## Crystals of space group C2/m that contain iron: Young's modulus, volume per atom, longitudinal speed of sound and Poisson's ratio

The table lists the Young's modulus, volume per atom, longitudinal speed of sound and Poisson's ratio of 7 crystals of space group C2/m that contain iron. All values were calculated with SevenNet-0 in SevenNet.

```
crystal,Young's modulus (GPa),volume per atom (Å³),longitudinal speed of sound (km/s),Poisson's ratio
Fe3Ni4,101.34,11.020,3.902,0.287
Fe2Sb2O7,60.86,14.590,4.345,0.333
Fe3Ni2,133.44,11.348,4.902,0.334
ScFeAu2O4,89.30,13.611,4.549,0.389
AlGaFe2F10,95.87,12.811,6.113,0.321
LuFeAg2O4,88.53,14.352,4.656,0.374
MnFe6,146.00,11.185,4.940,0.309
```

There is an inverse trend between the Young's modulus and the volume per atom. Crystals with a higher Young's modulus mostly show a smaller volume per atom. Fe3Ni2 and Fe3Ni4 go against this trend. Fe3Ni2 has the higher Young's modulus of the two, 133.44 GPa against 101.34 GPa. Yet its volume per atom is larger: 11.348 Å³ against 11.020 Å³. A mean Young's modulus of 79.56 GPa holds for the 3 crystals that contain oxygen. The other crystals have a mean Young's modulus of 119.16 GPa.